## Computed Young's modulus, entropy at 298 K, lattice parameter b and lattice parameter a of crystals of space group P2/m

The table below lists Young's modulus, entropy at 298 K, lattice parameter b and lattice parameter a for 6 crystals of space group P2/m, all calculated with PET-OMAD-S in UPET.

| crystal | Young's modulus (GPa) | entropy at 298 K (J/(K·mol of atoms)) | b (Å) | a (Å) |
|---|---|---|---|---|
| SrCaBrN | 82 | 33.2 | 3.7839 | 6.5411 |
| Al2CuAu | 131 | 33.9 | 2.9083 | 4.5085 |
| Al2CuAg | 134 | 31.9 | 2.8496 | 4.5427 |
| AlNiCu2 | 148 | 29.0 | 2.7309 | 4.1207 |
| Al2CuPt | 154 | 32.1 | 2.8075 | 4.4272 |
| PtSnO4 | 227 | 18.3 | 3.2083 | 4.6453 |

There is a clear tendency in the table for a higher entropy at 298 K to come with a lower Young's modulus. The tendency does not hold for Al2CuAu and SrCaBrN. The entropy at 298 K is 33.9 J/(K·mol of atoms) for Al2CuAu and 33.2 J/(K·mol of atoms) for SrCaBrN, while the Young's modulus is 131 GPa and 82 GPa respectively, so the Young's modulus of Al2CuAu is higher. Looking at the entropy at 298 K, Al2CuAu sits at the top with 33.9 J/(K·mol of atoms), while PtSnO4 is at the bottom with 18.3 J/(K·mol of atoms).